Crystals that contain copper: calculated Fermi velocity, density and volume per atom

The Fermi velocity, density and volume per atom of 10 crystals that contain copper have been calculated with LDA, using CP2K. The results are collected in the following table. The mean atomic mass in the table is not a result of the calculations but follows from the formula.

| crystal | mean Fermi velocity (×10⁵ m/s) | density (g/cm³) | volume per atom (Å³) | mean atomic mass (u) |
|---|---|---|---|---|
| InCuAgSn (P3m1) | 9.90 | 8.30 | 20.26 | 101.2 |
| GaCdCu (Pmmm) | 10.62 | 7.87 | 17.28 | 81.9 |
| CuSe (Pmmn) | 5.53 | 6.78 | 17.44 | 71.3 |
| CuS (wurtzite) | 4.76 | 4.82 | 16.47 | 47.8 |
| In2Cu (antifluorite) | 12.99 | 8.15 | 19.92 | 97.7 |
| Al2CuAg (P4mm) | 8.79 | 6.45 | 14.51 | 56.3 |
| Ti3Cu (Cu3Au type) | 1.80 | 5.90 | 14.57 | 51.8 |
| CuSe (zinc blende) | 5.61 | 6.08 | 19.47 | 71.3 |
| Ni2CuSn (F-43m) | 6.37 | 9.95 | 12.50 | 74.9 |
| CuSe (wurtzite) | 5.11 | 6.10 | 19.38 | 71.3 |

- For In2Cu a Fermi velocity of 12.99 ×10⁵ m/s was obtained, the highest in the set, and for Ti3Cu one of 1.80 ×10⁵ m/s, the lowest.
- Where the Fermi velocity is higher, the mean atomic mass is mostly higher too.
- This tendency is not followed by Al2CuAg and CuSe (Pmmn). Although Al2CuAg has the higher Fermi velocity (8.79 ×10⁵ m/s, compared with 5.53 ×10⁵ m/s for CuSe (Pmmn)), its mean atomic mass of 56.3 u is lower than the 71.3 u of CuSe (Pmmn).